### Mean nearest-neighbour distance, effective hole mass and minimum direct gap of crystals that contain germanium

In this section we look at 14 crystals that contain germanium, whose mean nearest-neighbour distance, effective hole mass and minimum direct gap were calculated with r2SCAN in VASP and are given in the table below.

```
crystal                mean nearest-neighbour distance (Å)  hole mass (mₑ)  minimum direct gap (eV)
CsGeIBr2 (P4/mmm)                                   3.0515             0.1                    0.551
Ge4SnC (P2_1)                                       2.1900             0.2                    0.674
Si7Ge (P-4m2)                                       2.3619             0.2                    0.884
Ga2GeS (I-42d)                                      2.4198             0.3                    1.148
GeSnC2 (Cm)                                         2.0281             0.4                    2.171
Hf2NiPtGe2 (P-4m2)                                  2.5553             0.4                    0.749
NbRhGe (half-Heusler)                               2.5724             0.4                    1.288
GeSe2 (I-42d)                                       2.3729             0.5                    2.231
BeGeN2 (I-42d)                                      1.7958             0.5                    3.842
Al2GeSe (I-42d)                                     2.4574             0.5                    1.719
GeS2 (P4_12_12)                                     2.2076             0.9                    2.627
Mg2TiGeO6 (C2/m)                                    1.9441             1.0                    2.838
Si2GeSnS8 (P3)                                      2.1501             1.1                    1.484
MgGe3O7 (C2)                                        1.7783             3.9                    3.745
```

The table suggests that the minimum direct gap generally follows the effective hole mass: crystals whose effective hole mass is larger mostly have a minimum direct gap that is larger too. Si2GeSnS8 is one case that doesn't fit. Its effective hole mass of 1.1 mₑ is larger than the 0.5 mₑ of BeGeN2. Its minimum direct gap of 1.484 eV is smaller than the 3.842 eV of BeGeN2. A further exception appears when we compare Hf2NiPtGe2 with Ga2GeS. Although Hf2NiPtGe2 has a larger effective hole mass than Ga2GeS, 0.4 mₑ as opposed to 0.3 mₑ, its minimum direct gap is smaller, at 0.749 eV compared with 1.148 eV. Of the crystals in the table, BeGeN2 has the largest minimum direct gap, 3.842 eV, and CsGeIBr2 the smallest, 0.551 eV.